# Calculated Debye temperature, elastic constant C12 and maximum atomic spin moment of crystals with the rock-salt structure

The Debye temperature, elastic constant C12 and maximum atomic spin moment shown below were not measured but calculated, with PBEsol in the unnamed plane-wave code, for 6 crystals with the rock-salt structure.

| crystal | elastic Debye temperature (K) | C12 (GPa) | max. spin moment of an atom (μB) |
|---|---|---|---|
| NdS | 296.4 | 10.4 | 3.32 |
| MnTe | 256.3 | 13.2 | 3.94 |
| GdP | 337.5 | 22.8 | 6.92 |
| GdAs | 289.4 | 20.3 | 6.93 |
| GdBi | 187.7 | 13.1 | 6.95 |
| GdSb | 226.7 | 13.6 | 6.95 |

Of all the crystals listed, GdP has the highest Debye temperature (337.5 K) and GdBi the lowest (187.7 K). The Debye temperature and the maximum atomic spin moment generally move in opposite directions here: where the Debye temperature is higher, the maximum atomic spin moment is usually smaller. The comparison of GdP with NdS goes against the trend. Although GdP has the higher Debye temperature of the two, 337.5 K rather than 296.4 K, its maximum atomic spin moment is larger: 6.92 μB against 3.32 μB. If we follow one element down its group while keeping everything else fixed, as in GdP 337.5 K, GdAs 289.4 K, GdSb 226.7 K, GdBi 187.7 K, the Debye temperature goes down at each step.